Here are 9 crystals of two elements with their maximum lasting d-shell moment and maximum instantaneous d-shell moment. These values come from PBEsol+DMFT calculations run in w2dynamics 1.1.5 on the bands of Quantum ESPRESSO 7.5. The crystal structures were relaxed beforehand with r2SCAN+rVV10, not with the method used for these values. The calculations assume a paramagnet at 600 K. Unlike the other columns, the mean atomic mass is simply worked out from the formula.

| crystal | structure | max. lasting moment of a d shell (μB) | max. instantaneous moment of a d shell (μB) | mean atomic mass (u) |
|---|---|---|---|---|
| NiO2 | rutile | 0.049 | 1.2 | 30.23 |
| VS2 | P6_3/mmc | 0.480 | 1.8 | 38.35 |
| VS2 | R-3m | 0.388 | 1.8 | 38.35 |
| MoTe2 | CdI2 type | 0.136 | 1.8 | 117.05 |
| NiO | rock salt | 1.886 | 1.9 | 37.35 |
| VTe2 | CdI2 type | 1.126 | 2.2 | 102.05 |
| CoCl2 | R-3m | 2.876 | 2.9 | 43.28 |
| CoCl2 | fluorite | 2.908 | 2.9 | 43.28 |
| MnS2 | R-3m | 3.149 | 3.4 | 39.69 |

In this set, MnS2 has the largest maximum lasting d-shell moment, 3.149 μB, and NiO2 the smallest, 0.049 μB. As a rough rule, crystals with a larger maximum lasting d-shell moment here also tend to have a larger maximum instantaneous d-shell moment, though not in every case.

NiO and VTe2 go against the trend. The maximum lasting d-shell moment is larger for NiO (1.886 μB versus 1.126 μB), but the maximum instantaneous d-shell moment of NiO (1.9 μB) is smaller than that of VTe2 (2.2 μB). Averaged over the 3 crystals that contain vanadium, the maximum lasting d-shell moment comes to 0.665 μB, compared with 1.834 μB for the remaining ones.